The minimum direct gap and ionisation energy of 8 films with (11-20) faces that contain phosphorus were calculated with LDA in CP2K, and the results are collected in the following table. The calculations were performed on structures relaxed beforehand with r2SCAN.

| crystal | crystal structure | film | minimum direct gap (eV) | ionisation energy (eV) |
|---|---|---|---|---|
| AlGaAsP(11-20) | P3m1 | 9.8 Å | 1.45 | 5.42 |
| InBP2(11-20) | P3m1 | 7.2 Å | 0.98 | 5.07 |
| GaAlP2(11-20) | P3m1 | 5.8 Å | 1.22 | 5.89 |
| Ga5Sb2As2P(11-20) | R3m | 4.1 Å | 1.54 | 5.24 |
| AlGa2In2P5(11-20) | R3m | 7.9 Å | 1.57 | 5.53 |
| In3P2N(11-20) | P3m1 | 5.9 Å | 0.66 | 5.22 |
| Mg2PCl(11-20) | P-6m2 | 13.4 Å | 1.15 | 5.16 |
| Al2InBP4(11-20) | P3m1 | 9.4 Å | 0.93 | 5.15 |

Ionisation energy and minimum direct gap are positively correlated in this set: crystals whose ionisation energy is higher mostly have a larger minimum direct gap. GaAlP2(11-20) and Ga5Sb2As2P(11-20) run counter to this tendency. With 5.89 eV, GaAlP2(11-20) has a higher ionisation energy than Ga5Sb2As2P(11-20) with 5.24 eV, but a smaller minimum direct gap: 1.22 eV compared with 1.54 eV. The comparison of In3P2N(11-20) with InBP2(11-20) also departs from the trend. Although the ionisation energy of In3P2N(11-20) is higher (5.22 eV compared with 5.07 eV), its minimum direct gap of 0.66 eV is smaller than the 0.98 eV found for InBP2(11-20). The minimum direct gap ranges from 0.66 eV for In3P2N(11-20) to 1.57 eV for AlGa2In2P5(11-20).